Values of elastic constant C44 and elastic constant C33 for crystals of two elements

Listed here are the elastic constant C44 and elastic constant C33 of 14 crystals of two elements. Each value was computed with PET-OMat-S in UPET 0.3.1.

| crystal | structure | C44 (GPa) | C33 (GPa) |
|---|---|---|---|
| CuRu3 | P-6m2 | 95.2 | 384.4 |
| TaN | P-62m | 192.6 | 644.7 |
| Cu2Ir | CdI2 type | 60.9 | 317.8 |
| CaGe2 | R-3m | 37.3 | 80.3 |
| Zr10Ge7 | P-31m | 57.3 | 191.9 |
| NiSe | NiAs type | 23.4 | 158.0 |
| MnCo3 | R-3m | 59.2 | 248.6 |
| FeNi9 | P-6m2 | 59.4 | 334.2 |
| Cr3Sn | P6_3/mmc | 60.7 | 274.8 |
| RuRe | P3m1 | 164.1 | 576.4 |
| Ni3Pd | P-3m1 | 44.8 | 305.6 |
| Al3Co2 | P-3m1 | 72.3 | 272.3 |
| Al7Co | P-6m2 | 1.1 | 114.4 |
| Si3Sn | P3m1 | 36.9 | 148.8 |

Where the elastic constant C33 is higher, the elastic constant C44 is mostly higher as well. One exception is FeNi9 against Al3Co2. FeNi9 has the higher elastic constant C33 (334.2 GPa against 272.3 GPa), but its elastic constant C44 is lower: 59.4 GPa against 72.3 GPa. The elastic constant C44 ranges from 1.1 GPa for Al7Co to 192.6 GPa for TaN.